We calculated the shear modulus and Poisson's ratio of 8 crystals that contain gallium with PET-MAD-S 1.6 in UPET 0.3.1. The results are collected in the table.

| crystal | structure | shear modulus (GPa) | Poisson's ratio |
|---|---|---|---|
| Sc3AlGa4P8 | Fmm2 | 23.09 | 0.3611 |
| LiMg2GaS4 | I-42m | 20.90 | 0.3193 |
| AlGaIn4Sb6 | Cm | 23.18 | 0.2783 |
| Ga4In4As3P5 | P1 | 36.52 | 0.2673 |
| Al2GaBN4 | Fmm2 | 125.23 | 0.2620 |
| Ga2InSb2As | Cm | 28.63 | 0.2587 |
| Al3Ga4N7 | R3m | 119.32 | 0.2449 |
| AlGa5As3P2N | Cm | 50.18 | 0.2438 |

Crystals with a higher shear modulus mostly have a lower Poisson's ratio. Al2GaBN4 does not follow this tendency: its shear modulus is higher than that of AlGa5As3P2N (125.23 GPa compared with 50.18 GPa), yet its Poisson's ratio is higher (0.2620 compared with 0.2438).

A mean shear modulus of 98.24 GPa is found for the 3 crystals that contain nitrogen, against 26.46 GPa for the remaining ones. Al2GaBN4 shows the highest shear modulus in the table, 125.23 GPa, while LiMg2GaS4 shows the lowest, 20.90 GPa.